Calculated band gaps of crystals of space group I-42d that contain tellurium

None of the numbers below were measured. The band gaps of these 6 crystals of space group I-42d that contain tellurium were calculated with WC in FLEUR MaX-R8.1. The atomic positions and cell shapes come from an earlier relaxation with r2SCAN. The average atomic mass comes from the chemical formula rather than from the calculations.

```
crystal	band gap (eV)	mean atomic mass (u)
MgHgTe2	0.7	120
AlAuTe2	0.2	120
InAuTe2	0.0	142
GaAgTe2	0.2	108
AlAgTe2	1.0	98
Mg2TeSe	2.2	64
```

Crystals with a higher mean atomic mass tend to have a smaller band gap, though not in every case. MgHgTe2 and GaAgTe2 go against this trend. MgHgTe2 has the higher mean atomic mass (120 u against 108 u), yet its band gap is larger, at 0.7 eV against 0.2 eV. Mg2TeSe has the largest band gap in the table, at 2.2 eV, and InAuTe2 the smallest, at 0.0 eV. Band gaps calculated with WC usually come out smaller than measured ones.